**Calculated band gap, ionisation energy and electron affinity for films with (110) faces**

This table records the band gap, ionisation energy and electron affinity obtained for 8 films with (110) faces. All values were calculated with PBE+D3(BJ) in GPAW 26.7.0. These calculations started from structures that had already been relaxed with LDA.

```
crystal        crystal structure                    film  band gap (eV)  ionisation energy (eV)  electron affinity (eV)
GaSb(110)            zinc blende                  12.8 Å           0.48                   4.459                     4.0
ZnSnP2(110)                I-42d                   7.9 Å           0.65                   5.118                     4.5
Mg3Cd2O5(110)                  –  8 Å, Cd at the surface           0.92                   5.255                     4.3
SiS2(110)                  I-42d                   9.5 Å           2.36                   6.628                     4.3
MgO(110)                       –  8 Å, Mg at the surface           2.84                   5.439                     2.6
Si2N2O(110)               Cmc2_1                   4.7 Å           3.49                   6.551                     3.1
BeSe(110)            zinc blende                   5.4 Å           3.68                   5.921                     2.2
SiO2(110)                 rutile                  14.7 Å           3.83                   7.719                     3.9
```

Crystals with a larger band gap mostly had a smaller electron affinity. SiO2(110) was an exception when compared with MgO(110). Its band gap was larger, 3.83 eV against 2.84 eV, and yet its electron affinity was larger, 3.9 eV against 2.6 eV. The largest electron affinity was found for ZnSnP2(110), at 4.5 eV. The smallest electron affinity belonged to BeSe(110), at 2.2 eV.